We calculated volume per atom and density for 11 crystals of three elements. The method was LDA, and the program was Quantum ESPRESSO 7.5. The formula of each crystal fixes its mean atomic mass. The calculations play no part in it.

```
crystal  structure  volume per atom (Å³)  mean atomic mass (u)  density (g/cm³)
Sc3PbC       Pm-3m                 17.73                 70.82             6.63
ZrTi2N3      P-3m1                  9.92                 38.16             6.39
TiVO4           Cm                 11.13                 27.13             4.05
ZrHfSe4       Pmmn                 22.61                 97.60             7.17
ScGa2N3       P3m1                 11.98                 37.74             5.23
Mg6SeS5       P3m1                 22.40                 32.09             2.38
BaRh2P2     I4/mmm                 18.83                 81.02             7.14
V5SiB2      I4/mcm                 10.66                 38.05             5.92
HgZnTe2        R3m                 30.25                130.29             7.15
WMoO6         Imma                 13.58                 46.97             5.74
KYSe2         R-3m                 26.88                 71.49             4.42
```

ZrHfSe4 has the highest density in the table, at 7.17 g/cm³. Mg6SeS5 has the lowest, at 2.38 g/cm³. Where the density is higher, the mean atomic mass is usually higher too. ZrTi2N3 and KYSe2 go against the tendency. The density is higher for ZrTi2N3, at 6.39 g/cm³ against 4.42 g/cm³. Its mean atomic mass is still lower, at 38.16 u against 71.49 u. Despite its heavier atoms, KYSe2 has the lower density. Its volume per atom is 26.88 Å³, while that of ZrTi2N3 is 9.92 Å³. The extra volume outweighs the extra mass.